Using SIESTA, I obtained the mean nearest-neighbour distance and density of 18 crystals that contain niobium at the PBE level. These calculated values are listed in the table. Unlike the other columns, the mean atomic mass is not a result of the calculations but is fixed by the formula.

```
crystal        structure  mean nearest-neighbour distance (Å)  mean atomic mass (u)  density (g/cm³)
Sc2NbO5           Cmc2_1                               2.0200                    33              4.1
LiNbO3               R3c                               1.9342                    30              4.5
Sr4ScNbSe8          C2/m                               2.7466                    80              4.5
KNaTaNbO6           Pmmm                               2.1663                    43              5.6
NbAl               P-3m1                               2.8380                    60              5.7
Sc2TaNbO8             P2                               1.9617                    41              5.7
Nb3GeSnC3             Pm                               2.1682                    63              6.0
BaSr2Nb3O9        P4/mmm                               2.2025                    49              6.0
NbN          zinc blende                               2.0663                    53              6.5
Hf2NbVSi4           Pmmm                               2.6101                    77              7.9
ZrNbPb2O6         P4/mmm                               2.2233                    69              8.1
Nb3Ga              Pm-3n                               2.6740                    87              8.3
NbRuPb2O6         P4/mmm                               2.1517                    70              8.8
NbW3O8              P2/m                               1.9935                    64              9.3
Ti2TaNbRu4        P4/mmm                               2.6845                    97             10.5
Ta5Nb2WC6             Pm                               2.1922                    96             12.9
Hf4Ta3NbRe4         P2/m                               2.8332                   175             15.5
NbW6              I4/mmm                               2.7619                   171             17.2
```

I find the largest mean nearest-neighbour distance for NbAl (2.8380 Å) and the smallest mean nearest-neighbour distance for LiNbO3 (1.9342 Å). The mean nearest-neighbour distance and the mean atomic mass broadly go together in this table. A larger mean nearest-neighbour distance usually comes with a higher mean atomic mass.

The trend breaks down for NbAl relative to Ta5Nb2WC6. Its mean nearest-neighbour distance is larger, at 2.8380 Å against 2.1922 Å, but its mean atomic mass is lower, at 60 u against 96 u. The comparison of KNaTaNbO6 with NbW3O8 runs against the tendency too: the mean nearest-neighbour distance is larger for KNaTaNbO6 (2.1663 Å) than for NbW3O8 (1.9935 Å), but the mean atomic mass of KNaTaNbO6 (43 u) is lower than the 64 u I calculate for NbW3O8.